The Fermi velocity and density of states near the Fermi level given here for 6 crystals of space group R-3m are calculated values (vdW-DF, SIESTA). The calculations used crystal structures that had been relaxed with PBE. The mean atomic mass in the table is determined by the composition alone and is not an output of the calculations.

```
crystal  mean atomic mass (u)  mean Fermi velocity (×10⁵ m/s)  DOS within 0.2 eV of the Fermi level (states/eV per atom)
CrCo3                   57.20                            2.59                                                      1.489
CrNi3                   57.02                            2.36                                                      1.561
CrPd3                   92.81                            3.13                                                      1.221
FePd                    81.13                            3.73                                                      0.905
NiPd                    82.56                            2.76                                                      1.638
Ti2CN                   30.44                            5.83                                                      0.343
```

Of the crystals in the table, Ti2CN has the highest Fermi velocity (5.83 ×10⁵ m/s) and CrNi3 the lowest Fermi velocity (2.36 ×10⁵ m/s). Crystals with a higher density of states near the Fermi level tend to have a lower Fermi velocity, although not without exception. One deviation concerns NiPd and CrCo3: with 1.638 states/eV per atom against 1.489 states/eV per atom, NiPd has the higher density of states near the Fermi level, yet its Fermi velocity, 2.76 ×10⁵ m/s, is higher than the 2.59 ×10⁵ m/s of CrCo3. For the 3 crystals that contain chromium, the mean Fermi velocity is 2.69 ×10⁵ m/s. For the remaining crystals it is 4.11 ×10⁵ m/s.